Calculations with SCAN in VASP provide the electron affinity and band gap of 12 films with (001) faces, which are set out in the table below. Before these calculations were carried out, the crystal structures had been relaxed with a different method, r2SCAN.

| crystal | crystal structure | film | electron affinity (eV) | band gap (eV) |
|---|---|---|---|---|
| YN(001) | rock salt | 22.1 Å | 2.810 | 0.560 |
| PbSe(001) | rock salt | 12.4 Å | 3.393 | 1.250 |
| PbO2(001) | rutile | 3.4 Å | 6.817 | 1.422 |
| AgCl(001) | – | 11 Å, Ag at the surface | 4.271 | 1.537 |
| BaO(001) | rock salt | 8.2 Å | 0.797 | 2.418 |
| MgC2(001) | I4/mmm | 14.1 Å | 4.567 | 2.489 |
| GeO2(001) | P4_12_12 | 10.8 Å | 5.649 | 2.700 |
| Cs3HF2(001) | Immm | 19.2 Å | 0.300 | 2.702 |
| TiO2(001) | Pnma | 18.1 Å | 3.915 | 2.986 |
| Ta2O5(001) | C2/c | 5.4 Å | 4.748 | 3.096 |
| ZrTiO4(001) | P2_1 | 5.1 Å | 1.774 | 3.104 |
| CaBr2(001) | rutile | 11.0 Å | 1.760 | 4.870 |

No clear relation between the band gap and the electron affinity emerges from these results. Ta2O5(001) and ZrTiO4(001) share almost the same band gap (3.096 eV as against 3.104 eV), and yet the electron affinity of Ta2O5(001), 4.748 eV, stands clearly apart from the 1.774 eV of ZrTiO4(001).